Elastic constant C33, elastic constant C11 and shear modulus for crystals that contain carbon

UPET 0.3.1 calculations with PET-OMAD-S gave the elastic constant C33, elastic constant C11 and shear modulus of the 10 crystals that contain carbon tabulated below. Mean atomic masses follow from the formulas, not from the calculations.

<table>
<tr><th>crystal</th><th>mean atomic mass (u)</th><th>C33 (GPa)</th><th>C11 (GPa)</th><th>shear modulus (GPa)</th></tr>
<tr><td>TaNbCN (P31m)</td><td>75.0</td><td>664.13</td><td>479.0</td><td>162</td></tr>
<tr><td>TiMoCN (R3m)</td><td>42.5</td><td>474.32</td><td>481.7</td><td>162</td></tr>
<tr><td>TaNb4C5 (R-3m)</td><td>61.3</td><td>411.63</td><td>452.9</td><td>139</td></tr>
<tr><td>Zr5CN4 (R-3m)</td><td>52.4</td><td>372.81</td><td>410.1</td><td>139</td></tr>
<tr><td>Si3C (P-4m2)</td><td>24.1</td><td>245.99</td><td>198.4</td><td>75</td></tr>
<tr><td>Si4Ge3Pb2C3 (P3m1)</td><td>65.1</td><td>211.15</td><td>152.2</td><td>49</td></tr>
<tr><td>Hf2Ti2CN (I-4m2)</td><td>79.8</td><td>199.26</td><td>354.7</td><td>93</td></tr>
<tr><td>Sr6TeCN2 (P4/mmm)</td><td>69.3</td><td>118.98</td><td>105.2</td><td>36</td></tr>
<tr><td>Ge3Sn5C2 (I-4m2)</td><td>83.5</td><td>97.36</td><td>117.8</td><td>30</td></tr>
<tr><td>SnPb2C (P3m1)</td><td>136.3</td><td>81.27</td><td>69.0</td><td>8</td></tr>
</table>

The elastic constant C11 ranges from 69.0 GPa for SnPb2C to 481.7 GPa for TiMoCN. As a rule, the elastic constant C11 is higher where the shear modulus is higher. The tendency fails for Sr6TeCN2 compared with Ge3Sn5C2: shear modulus 36 GPa against 30 GPa, yet elastic constant C11 105.2 GPa against 117.8 GPa, so its elastic constant C11 is lower despite its higher shear modulus. Crystals that contain nitrogen (5 in the table) average 366.1 GPa in elastic constant C11, the remaining ones 198.1 GPa. Whether each of these crystals can be made is not settled by such calculations, and some are known only on paper.